# Calculated values: minimum direct gap, volume per atom and density of crystals of four elements

Here are minimum direct gap, volume per atom and density of 8 crystals of four elements. Every number comes from an r2SCAN calculation in GPAW 26.7.0.

```
crystal     structure  minimum direct gap (eV)  volume per atom (Å³)  density (g/cm³)
SnPbB2O6          R-3                     4.67                  12.1             6.10
Cs2LiInCl6      Fm-3m                     3.53                  27.6             3.62
Si2GePbO8          C2                     2.61                  14.9             4.31
Ba2CaMoO6       Fm-3m                     2.52                  14.8             5.67
Sn4Te2SeS          Pm                     1.02                  30.3             5.77
Al2GaInSb4      P-4m2                     0.89                  30.5             4.94
CdCu2SiTe4       Ama2                     0.54                  28.0             5.76
HgPbTeSe         P3m1                     0.53                  37.1             6.87
```

Minimum direct gap and volume per atom run against each other here: a larger minimum direct gap mostly comes with a smaller volume per atom. Compare Cs2LiInCl6 with Ba2CaMoO6: minimum direct gap 3.53 eV against 2.52 eV, so Cs2LiInCl6 has the larger minimum direct gap. Its volume per atom, 27.6 Å³, is still larger than the 14.8 Å³ of Ba2CaMoO6. The largest minimum direct gap in the table belongs to SnPbB2O6 (4.67 eV), the smallest to HgPbTeSe (0.53 eV).